# Computed values of minimum direct gap and electron affinity for films that contain oxygen

The table below lists the minimum direct gap and electron affinity of 7 films that contain oxygen. All values were calculated with PBEsol+D3(BJ) using SIESTA.

<table>
<tr><th>crystal</th><th>crystal structure</th><th>film</th><th>minimum direct gap (eV)</th><th>electron affinity (eV)</th></tr>
<tr><td>La3Ga3Se2O7(100)</td><td>–</td><td>8 Å, Se at the surface</td><td>0.94</td><td>4.874</td></tr>
<tr><td>ZnCdO2(100)</td><td>Pmn2_1</td><td>5.1 Å</td><td>1.13</td><td>4.567</td></tr>
<tr><td>In2O3(0001)</td><td>R-3c</td><td>4.8 Å</td><td>1.32</td><td>4.453</td></tr>
<tr><td>ZnO(001)</td><td>rock salt</td><td>8.5 Å</td><td>2.62</td><td>3.768</td></tr>
<tr><td>LaGaO3(100)</td><td>–</td><td>8 Å, O at the surface</td><td>2.54</td><td>3.606</td></tr>
<tr><td>MgZnO2(11-20)</td><td>P3m1</td><td>8.2 Å</td><td>2.24</td><td>3.387</td></tr>
<tr><td>KClO3(010)</td><td>P2_1/m</td><td>11.2 Å</td><td>4.63</td><td>2.126</td></tr>
</table>

In general, a larger electron affinity is accompanied by a smaller minimum direct gap, although the relation is not strict. Comparison of ZnO(001) with MgZnO2(11-20) shows a departure from this pattern. The electron affinity of ZnO(001) is larger (3.768 eV compared with 3.387 eV), whereas its minimum direct gap is larger (2.62 eV compared with 2.24 eV). The largest electron affinity in the table is found for La3Ga3Se2O7(100) (4.874 eV), and the smallest electron affinity for KClO3(010) (2.126 eV).